# Calculated effective hole mass, maximum zone-centre phonon frequency without LO shift and minimum optical phonon frequency of crystals of space group P6_3mc

The table below lists the effective hole mass, maximum zone-centre phonon frequency without LO shift and minimum optical phonon frequency of 10 crystals of space group P6_3mc, calculated with PBE in VASP 6.6.1.

| crystal | hole mass (mₑ) | max. phonon at Γ, no LO shift (cm⁻¹) | min. optical phonon at Γ (cm⁻¹) |
|---|---|---|---|
| HfC | 1.0 | 654 | 71.1 |
| NbGaC2 | 0.8 | 798 | 72.6 |
| NbInC2 | 0.8 | 817 | 53.6 |
| NbAlC2 | 0.7 | 830 | 86.0 |
| HfSi2C3 | 0.5 | 854 | -30.3 |
| MgTe | 0.5 | 270 | 31.0 |
| NaSnP | 0.4 | 309 | 30.5 |
| ZnO | 0.4 | 521 | 68.9 |
| ZnSe | 0.2 | 226 | 44.3 |
| Zn3Te2Se | 0.2 | 219 | 30.9 |

The 5 crystals that contain carbon have a mean effective hole mass of 0.8 mₑ, the others one of 0.3 mₑ. The maximum zone-centre phonon frequency without LO shift and the effective hole mass broadly follow each other in this table: where one is higher, the other is mostly larger. Compare HfSi2C3 and HfC: HfSi2C3 has a higher maximum zone-centre phonon frequency without LO shift, 854 cm⁻¹ against 654 cm⁻¹, and still its effective hole mass of 0.5 mₑ is smaller than the 1.0 mₑ of HfC. By convention, the table lists imaginary phonon frequencies as negative numbers. If any appear, the structure in its present form is not stable.